### Crystals that contain lead and their formation energy, density and band gap

This page gathers formation energy, density and band gap for 6 crystals that contain lead. None of these numbers are measured. They come from PBE calculations run in GPAW 26.7.0.

| crystal | structure | formation energy (eV/atom) | density (g/cm³) | band gap (eV) |
|---|---|---|---|---|
| CdPbS2 | R3m | -0.49 | 5.2 | 1.380 |
| ZrSnPb2O6 | P4mm | -1.92 | 8.3 | 2.213 |
| GePb3Se4 | P4/mmm | -0.44 | 7.4 | 0.179 |
| LaAlPbO4 | I4mm | -2.52 | 7.8 | 2.357 |
| Ba2Ti3PbO9 | P4/mmm | -2.79 | 6.6 | 1.805 |
| Pb5Se4S | Immm | -0.56 | 7.8 | 0.396 |

If you compare pairs of crystals, the one with the higher formation energy mostly has the smaller band gap. Not every pair follows this. For CdPbS2 the formation energy is -0.49 eV/atom and the band gap is 1.380 eV. For Pb5Se4S they are -0.56 eV/atom and 0.396 eV. So the higher formation energy here comes with the larger band gap. The mean formation energy is -2.41 eV/atom for the 3 crystals that contain oxygen and -0.50 eV/atom for all others. Keep in mind that not every crystal listed here has necessarily been made. Some are known only from calculations, and these calculations cannot show whether they can be made.